**Table of density, net spin moment per atom, lattice parameter a and band gap for crystals with the spinel structure**

This table holds the density, net spin moment per atom, lattice parameter a and band gap that I calculated for 9 crystals with the spinel structure. The calculations were done with PBE in GPAW.

| crystal | density (g/cm³) | net moment per atom (μB) | a (Å) | band gap (eV) |
|---|---|---|---|---|
| In2FeS4 | 4.53 | 0.571 | 10.67 | 0.0 |
| Mn2ZnS4 | 4.28 | 0.574 | 9.80 | 0.0 |
| Cr2CuS4 | 4.10 | 0.722 | 9.86 | 0.0 |
| MgCr2Se4 | 4.75 | 0.857 | 10.75 | 0.8 |
| LiMn2Se4 | 4.86 | 0.979 | 10.57 | 0.0 |
| LiMn2Te4 | 5.58 | 0.998 | 11.43 | 0.0 |
| TiFe2O4 | 4.79 | 1.143 | 8.52 | 0.0 |
| ZrFe2O4 | 5.27 | 1.143 | 8.76 | 0.0 |
| HfFe2O4 | 6.97 | 1.143 | 8.77 | 0.0 |

I find the highest density for HfFe2O4 (6.97 g/cm³) and the lowest for Cr2CuS4 (4.10 g/cm³). The net spin moment per atom and the density tend to rise together: a larger net spin moment per atom usually comes with a higher density. An exception is Cr2CuS4: its net spin moment per atom (0.722 μB) is larger than that of In2FeS4 (0.571 μB), yet its density (4.10 g/cm³) is lower than that of In2FeS4 (4.53 g/cm³). Another exception concerns TiFe2O4 and LiMn2Te4: TiFe2O4 has the larger net spin moment per atom (1.143 μB against 0.998 μB), yet its density is lower than that of LiMn2Te4 (4.79 g/cm³ against 5.58 g/cm³). For the series TiFe2O4 4.79 g/cm³, ZrFe2O4 5.27 g/cm³, HfFe2O4 6.97 g/cm³, in which one element moves down its group, I find that the density increases steadily. As is usual for PBE, the calculated band gaps are expected to be smaller than measured ones.